**Films with (100) faces, calculated mean nearest-neighbour distance, surface energy and work function**

The table below lists the mean nearest-neighbour distance, surface energy and work function of 11 films with (100) faces, calculated with PBEsol in VASP 6.6.1.

| crystal | crystal structure | film | mean nearest-neighbour distance (Å) | surface energy (J/m²) | work function (eV) |
|---|---|---|---|---|---|
| Hf2Cu(100) | I4/mmm | 6.3 Å | 2.72 | 2.267 | 3.55 |
| LaOs2Si2(100) | I4/mmm | 4.2 Å | 2.53 | 2.268 | 4.17 |
| InAu2Sb(100) | Pmmn | 4.3 Å | 2.76 | 0.712 | 4.32 |
| Al2Ni(100) | C2/m | 6.4 Å | 2.54 | 1.205 | 4.54 |
| ZrSiSe(100) | P4/nmm | 9.0 Å | 2.64 | 1.757 | 4.54 |
| Ni2CuSn(100) | Ama2 | 4.2 Å | 2.48 | 1.366 | 4.66 |
| NbAs(100) | I4_1md | 8.6 Å | 2.56 | 2.581 | 4.67 |
| WMo3(100) | C2/m | 13.3 Å | 2.66 | 3.214 | 4.71 |
| NbNi3(100) | Pmmn | 6.3 Å | 2.48 | 2.429 | 4.79 |
| VNi3(100) | I4/mmm | 7.0 Å | 2.39 | 3.013 | 4.84 |
| Pt2Si(100) | I4/mmm | 7.9 Å | 2.43 | 1.854 | 5.30 |

As a rule, the mean nearest-neighbour distance tends to be smaller where the work function is larger. An example that does not fit is WMo3(100), whose work function (4.71 eV) is larger than that of LaOs2Si2(100) (4.17 eV), although its mean nearest-neighbour distance (2.66 Å) is larger than that of LaOs2Si2(100) (2.53 Å).